### Computed transverse speed of sound, minimum direct gap and effective hole mass for a set of crystals that contain lithium

For 9 crystals that contain lithium, the transverse speed of sound, minimum direct gap and effective hole mass were calculated with WC using SIESTA, and the results are collected in the table below.

| crystal | structure | transverse speed of sound (km/s) | minimum direct gap (eV) | hole mass (mₑ) |
|---|---|---|---|---|
| LiNbO3 | R3c | 3.792 | 3.323 | 1.847 |
| CsLi3S2 | P-3m1 | 1.496 | 2.857 | 2.474 |
| BaLi2O2 | I4_1/amd | 2.799 | 2.645 | 1.066 |
| BaLi2Se2 | I4/mmm | 2.380 | 1.607 | 0.532 |
| Li2HgSiSe4 | I-42m | 1.553 | 1.495 | 1.259 |
| LiBeAs | P4/nmm | 3.321 | 1.426 | 0.281 |
| Li4AsH | I4_1/a | 2.501 | 1.343 | 0.878 |
| SrLi4N2 | I4_1/amd | 3.618 | 1.168 | 4.180 |
| CaLiSb | P4/nmm | 2.749 | 0.853 | 0.257 |

The highest transverse speed of sound in the table belongs to LiNbO3, at 3.792 km/s, and the lowest to CsLi3S2, at 1.496 km/s. In this table, the minimum direct gap and the transverse speed of sound show no clear relationship.